# Change in volume per atom, maximum gap near the Fermi level and distance to the site's neighbours of point defects in crystals that contain sulfur

This entry covers 16 point defects in crystals that contain sulfur. Their change in volume per atom, maximum gap near the Fermi level and distance to the site's neighbours were calculated with PBE+D3(BJ), using VASP.

| crystal | crystal structure | defect | change in volume (%) | max. gap near the Fermi level (eV) | mean distance to neighbours (Å) |
|---|---|---|---|---|---|
| Sn2SeS3 | Cm | Al-doped, cell of 24 atoms | -4.412 | 0.5 | 2.47 |
| WMoSe2S2 | P3m1 | 8.33% Cl | -0.753 | 0.2 | 2.49 |
| Ga2In2SeS3 | P3m1 | Hg-doped, +1.5% biaxial strain in the (0001) plane, cell of 32 atoms | -0.930 | 0.4 | 2.71 |
| BiSbTe2S | R3m | Cl-doped, cell of 35 atoms | 1.000 | 0.2 | 3.08 |
| HfSeS | P3m1 | Cl-doped, cell of 27 atoms | -0.080 | 0.6 | 2.67 |
| Bi2Sb2Se3S3 | R3m | Cl-doped, cell of 30 atoms | 0.947 | 0.2 | 3.09 |
| W4Se3S5 | Pm | 12.5% In | 3.191 | 0.3 | 2.61 |
| HfS2 | CdI2 type | La-doped, cell of 27 atoms | 1.076 | 1.2 | 2.84 |
| HgS | P3_221 | In-doped, cell of 24 atoms | -3.357 | 0.3 | 2.59 |
| WMoSeS3 | Pm | Br-doped, cell of 24 atoms | 0.084 | 0.6 | 2.63 |
| W2SeS3 | P-6m2 | 16.7% Cl | -0.702 | 0.3 | 2.50 |
| In4Se3S | P3m1 | Al-doped, cell of 32 atoms | -1.151 | 0.4 | 2.42 |
| Hg3TeS2 | C2 | Se-doped, cell of 24 atoms | 0.704 | 0.6 | 2.55 |
| MoS2 | P6_3/mmc | P-doped, +1.5% biaxial strain in the (0001) plane, cell of 24 atoms | -1.746 | 0.3 | 2.42 |
| Sb2S3 | R-3m | 7.14% Pb, −0.5% biaxial strain in the (0001) plane | 0.116 | 0.3 | 2.92 |
| ZrSnSeS3 | P3m1 | Cl-doped, cell of 24 atoms | 0.845 | 0.7 | 2.76 |

The largest change in volume per atom here is 3.191 %, for W4Se3S5 with 12.5% In. The smallest is -4.412 %, for Al-doped Sn2SeS3. The change in volume per atom and the distance to the site's neighbours tend to rise together. Some crystals do not follow this. W4Se3S5 with 12.5% In and Sb2S3 with 7.14% Pb do not fit the tendency. The change in volume per atom is 3.191 % for W4Se3S5 with 12.5% In and 0.116 % for Sb2S3 with 7.14% Pb. The distance to the site's neighbours is 2.61 Å for W4Se3S5 with 12.5% In and 2.92 Å for Sb2S3 with 7.14% Pb, so the distance to the site's neighbours of W4Se3S5 with 12.5% In is smaller.